The table below gives the effective electron mass and mean nearest-neighbour distance of 7 crystals that contain mercury, calculated with WC in SIESTA. Of the quantities tabulated, only the mean atomic mass is obtained from the formula rather than calculated.

```
crystal,mean atomic mass (u),electron mass (mₑ),mean nearest-neighbour distance (Å)
Mg3HgF8 (C2/m),35,0.595,2.029
MgHgSi2S6 (R3),47,0.415,2.349
Mg5HgSe2S4 (P3m1),51,0.197,2.492
TiCu2HgS4 (I-42m),63,0.673,2.320
Zn3CdHgS5 (R3m),67,0.120,2.387
Ga2HgSe4 (I-4),94,0.101,2.486
Ga2HgTe4 (I-4),121,0.077,2.687
```

The largest effective electron mass in the table belongs to TiCu2HgS4 (0.673 mₑ). The smallest effective electron mass belongs to Ga2HgTe4 (0.077 mₑ). Taken as a whole, the table suggests that a smaller mean nearest-neighbour distance usually accompanies a larger effective electron mass. An exception is Mg5HgSe2S4 compared with Zn3CdHgS5: although the effective electron mass of Mg5HgSe2S4 is larger (0.197 mₑ against 0.120 mₑ), its mean nearest-neighbour distance is larger (2.492 Å against 2.387 Å).